We report here the density, mean nearest-neighbour distance and formation energy of 14 crystals of space group F-43m that contain germanium, as calculated at the MACE-MPA-0 level in MACE.

```
crystal	density (g/cm³)	mean nearest-neighbour distance (Å)	formation energy (eV/atom)
K2MgGeO4	2.62	2.21	-2.03
Fe2CoGe	8.53	2.49	-0.13
MnCoNiGe	8.44	2.50	-0.23
MnNiAuGe	10.60	2.69	0.04
TiGeO4	2.21	1.76	-2.46
GeCO4	2.69	1.44	-1.11
SiGeO4	2.38	1.64	-2.33
Si5GeN8	4.43	1.85	-0.88
MnNiRuGe	9.09	2.57	-0.19
Li2CuGe	4.65	2.59	-0.32
SrCaScGeO6	4.51	2.10	-2.69
HfGeO4	3.41	1.78	-2.61
MnCoIrGe	11.91	2.58	-0.24
GeSnO4	2.77	1.77	-1.51
```

In general, the mean nearest-neighbour distance tends to be larger where the density is higher. The comparison of HfGeO4 with K2MgGeO4 runs counter to this trend. Although HfGeO4 has the higher density of the two (3.41 g/cm³ against 2.62 g/cm³), its mean nearest-neighbour distance is smaller (1.78 Å against 2.21 Å). The mean density is 10.01 g/cm³ for the 4 crystals that contain manganese and 3.82 g/cm³ for those that do not. MnCoIrGe shows the highest density (11.91 g/cm³) and TiGeO4 the lowest (2.21 g/cm³).